Calculated mean nearest-neighbour distance and band gap for sheets that contain tellurium

The table below lists mean nearest-neighbour distance and band gap for 10 sheets that contain tellurium, all calculated with r2SCAN in GPAW.

| crystal | mean nearest-neighbour distance (Å) | band gap (eV) |
|---|---|---|
| Ga6Te2Se3S | 2.45 | 2.3 |
| ScBiTeSe2 | 2.84 | 1.8 |
| Ga4Te3S | 2.50 | 1.6 |
| ScSbTeSe2 | 2.81 | 1.4 |
| ScAsTeSe2 | 2.73 | 1.4 |
| Sc2TeSe2 | 2.74 | 0.9 |
| GeBi2Te3Se | 2.98 | 0.3 |
| NbTeSe | 2.67 | 0.0 |
| HfSn2Te4Se2 | 2.80 | 0.0 |
| TiTeSe | 2.62 | 0.0 |

Knowing the band gap of a crystal here tells you little about its mean nearest-neighbour distance.